I used VASP with PBEsol to calculate the density of states near the Fermi level, change in volume per atom and substitution energy of 6 point defects in crystals that contain indium, and the table lists the results.

\begin{tabular}{lrrrrr}
\hline
crystal & crystal structure & defect & DOS within 0.4 eV of the Fermi level (states/eV per atom) & change in volume (\%) & substitution energy (eV) \\
\hline
InAuTe2 & R3m & Br-doped, cell of 28 atoms & 0.228 & 1.896 & 0.179 \\
Ca2Mg3In & R-3m & Au-doped, cell of 24 atoms & 0.598 & -2.591 & -1.120 \\
Al4In2As5P & P3m1 & Si-doped, cell of 36 atoms & 0.330 & -0.095 & 0.928 \\
MgIn2 & I4/mmm & Pb-doped, cell of 27 atoms & 0.437 & 2.063 & 0.401 \\
GaInTe2 & R-3m & Pd-doped, cell of 28 atoms & 0.356 & -2.879 & -0.288 \\
In3Ni2 & P-3m1 & Cd-doped, cell of 30 atoms & 0.361 & -0.195 & 0.277 \\
\hline
\end{tabular}

The substitution energy ranges from -1.120 eV for Au-doped Ca2Mg3In to 0.928 eV for Si-doped Al4In2As5P. Where one crystal has a higher substitution energy than another, its change in volume per atom is in most cases larger too. Compared with Br-doped InAuTe2, Si-doped Al4In2As5P has a higher substitution energy, 0.928 eV against 0.179 eV. Its change in volume per atom, however, is smaller: -0.095 % for Si-doped Al4In2As5P and 1.896 % for Br-doped InAuTe2.